## Results for crystals of space group P6_3mc: formation energy and mean nearest-neighbour distance

Using GPAW at the PBE+D3(BJ) level, we obtain the formation energy and mean nearest-neighbour distance of 11 crystals of space group P6_3mc, listed in the table. We compute the mean atomic mass from the formula rather than from the simulations.

| crystal | formation energy (eV/atom) | mean atomic mass (u) | mean nearest-neighbour distance (Å) |
|---|---|---|---|
| Al2SeS | −0.778 | 41 | 2.38 |
| Ga2SeS | −0.639 | 63 | 2.42 |
| TaSeS | −1.005 | 97 | 2.51 |
| ZrS2 | −1.684 | 52 | 2.55 |
| In2SeS | −0.541 | 85 | 2.59 |
| ZrSeS | −1.358 | 67 | 2.61 |
| GaTlTeSe | −0.205 | 120 | 2.66 |
| HfTeS | −1.094 | 113 | 2.66 |
| GaInBiBr | −0.246 | 118 | 2.77 |
| BiTeCl | −0.635 | 124 | 2.99 |
| CdI2 | −0.879 | 122 | 3.00 |

The mean nearest-neighbour distance and the mean atomic mass tend to move together: where the mean nearest-neighbour distance is larger, the mean atomic mass is usually higher too. ZrSeS departs from this tendency. Its mean nearest-neighbour distance is larger than that of TaSeS (2.61 Å against 2.51 Å), but its mean atomic mass is lower (67 u against 97 u). Along the series Al2SeS 2.38 Å, Ga2SeS 2.42 Å, In2SeS 2.59 Å, where only one element moves down its group, the mean nearest-neighbour distance rises at each step.